For 14 germanium-doped crystals that contain nitrogen, we calculated the distance to the site's neighbours and substitution energy with PBEsol in Quantum ESPRESSO, and the results are collected below.

| crystal | crystal structure | defect | mean distance to neighbours (Å) | substitution energy (eV) |
|---|---|---|---|---|
| BN | wurtzite | Ge-doped, cell of 36 atoms | 1.81 | 8.8 |
| Al5InN6 | P3m1 | Ge-doped, cell of 48 atoms | 1.88 | 3.3 |
| Al3Ga2InN6 | P3m1 | Ge-doped, cell of 36 atoms | 1.90 | 1.7 |
| GaN | zinc blende | Ge-doped, cell of 32 atoms | 1.90 | 2.0 |
| In2BP2N | P3m1 | Ge-doped, cell of 24 atoms | 1.92 | 0.1 |
| GaAl3N4 | P3m1 | Ge-doped, cell of 32 atoms | 1.95 | 2.6 |
| B2PN | P3m1 | Ge-doped, cell of 36 atoms | 1.96 | 2.2 |
| Al5GaN6 | P3m1 | Ge-doped, cell of 48 atoms | 1.97 | 4.5 |
| Sc3InN4 | I4/mmm | Ge-doped, cell of 32 atoms | 2.19 | 0.5 |
| AlN | rock salt | Ge-doped, cell of 54 atoms | 2.24 | 11.0 |
| Sc3AlN4 | Cmmm | Ge-doped, cell of 32 atoms | 2.41 | 7.4 |
| ZrTiCN | R3m | Ge-doped, cell of 32 atoms | 2.42 | 3.3 |
| TaMoCN | R3m | Ge-doped, cell of 28 atoms | 2.50 | 2.8 |
| In3P2N | Pm | Ge-doped, cell of 24 atoms | 2.58 | 0.7 |

The table shows no clear relationship between the substitution energy and the distance to the site's neighbours. The substitution energy ranges from 0.1 eV for Ge-doped In2BP2N up to 11.0 eV for Ge-doped AlN.